# Calculated refractive index at 193 nm, extinction coefficient at 193 nm and reflectance at 589 nm, crystals of space group P4/mmm

I computed refractive index at 193 nm, extinction coefficient at 193 nm and reflectance at 589 nm for 8 crystals of space group P4/mmm with r2SCAN (shifted to the HSE06 gap), using VASP. The results are in the table.

```
crystal    refractive index at 193 nm  extinction coefficient at 193 nm  reflectance at 589 nm (%)
CsMg4AsN2                         1.8                               1.7                      18.65
Ba2ZrTiO6                         2.2                               0.6                      14.34
SrCaSn2O6                         2.2                               0.2                       9.43
HfSnPb2O6                         2.3                               1.3                      16.62
TaAlPb2O6                         2.5                               2.0                      17.63
ZrSnPb2O6                         2.5                               1.3                      16.97
Ba2ZrHfO6                         2.7                               0.5                      11.79
SrCaZr2O6                         2.8                               0.5                      11.07
```

- Crystals with a higher extinction coefficient at 193 nm mostly have a higher reflectance at 589 nm too.
- TaAlPb2O6 and CsMg4AsN2 go against this. TaAlPb2O6 has the higher extinction coefficient at 193 nm (2.0 against 1.7), yet its reflectance at 589 nm is lower: 17.63 % against 18.65 %.
- Mean extinction coefficient at 193 nm: 1.5 for the 3 crystals that contain lead, 0.7 for the rest.
- TaAlPb2O6 has the highest extinction coefficient at 193 nm in the table, 2.0. SrCaSn2O6 has the lowest, 0.2.